The lattice parameter c, mean nearest-neighbour distance and density of crystals of the NiAs type that contain selenium, calculated

For 6 crystals of the NiAs type that contain selenium, the table shows lattice parameter c, mean nearest-neighbour distance and density. These are results of LDA calculations run in GPAW.

| crystal | c (Å) | mean nearest-neighbour distance (Å) | density (g/cm³) |
|---|---|---|---|
| NiSe | 5.04 | 2.44 | 8.0 |
| BeSe | 5.46 | 2.42 | 5.2 |
| PdSe | 5.58 | 2.60 | 8.8 |
| ZnSe | 5.99 | 2.61 | 6.7 |
| MgSe | 6.32 | 2.70 | 4.4 |
| GaSe | 6.61 | 2.71 | 6.3 |

Of the crystals listed, GaSe has the largest lattice parameter c (6.61 Å). The smallest belongs to NiSe (5.04 Å). A larger lattice parameter c tends to go with a larger mean nearest-neighbour distance, though not in every case. BeSe and NiSe are an exception. The lattice parameter c of BeSe, 5.46 Å, exceeds that of NiSe, 5.04 Å, yet the mean nearest-neighbour distance of BeSe is smaller: 2.42 Å against 2.44 Å.